Listed here are 20 crystals that contain iron with their maximum atomic spin moment, mean nearest-neighbour distance and degree of spin polarisation near the Fermi level, calculated with PBEsol in VASP.

```
crystal             max. spin moment of an atom (μB)  mean nearest-neighbour distance (Å)  degree of spin polarisation (%)
Ti4Fe2CN (P-3m1)                               0.928                                2.193                             8.06
CaHfFe4 (F-43m)                                1.580                                2.593                            18.79
BaSc2FeO6 (R-3)                                1.693                                2.001                           100.00
Fe2CoNiB2 (Cm)                                 1.933                                2.094                            42.40
FeCo4Ni3 (P3m1)                                2.136                                2.435                            61.21
Fe3RhN (Pm-3m)                                 2.379                                2.044                            15.62
FeCo2Pt (P-6m2)                                2.483                                2.480                            64.92
Fe5Co (Cmmm)                                   2.502                                2.419                            22.36
La2FeO4 (I4/mmm)                               2.575                                2.131                            42.24
FeNi7 (Fm-3m)                                  2.775                                2.457                            74.91
Fe3CoPd3 (I4mm)                                2.798                                2.525                            57.53
AlFe4Pd2Bi (R3m)                               2.823                                2.514                            43.03
Fe3CoPd3 (Cm)                                  2.841                                2.541                            69.86
FeCo2Pd4 (R-3m)                                2.869                                2.591                            71.20
FeAu3 (Cu3Au type)                             3.017                                2.827                            81.68
MnFe2Ni2Pt3 (Pmm2)                             3.244                                2.572                            42.66
LaFe2RuO6 (R3)                                 3.457                                1.981                            75.25
Fe3SeO6 (R3)                                   3.645                                1.912                            18.81
MnAl2FePt4 (R-3m)                              3.711                                2.621                            46.41
MnFe2BiO6 (R3)                                 3.808                                1.967                            88.35
```

At 2.827 Å, the mean nearest-neighbour distance of FeAu3 is the largest in the set. The mean nearest-neighbour distance of Fe3SeO6 is the smallest, at 1.912 Å. The mean nearest-neighbour distance shows no clear trend with the maximum atomic spin moment. Fe3SeO6 and MnAl2FePt4 are close in maximum atomic spin moment (3.645 μB, 3.711 μB) but not in mean nearest-neighbour distance (1.912 Å, 2.621 Å).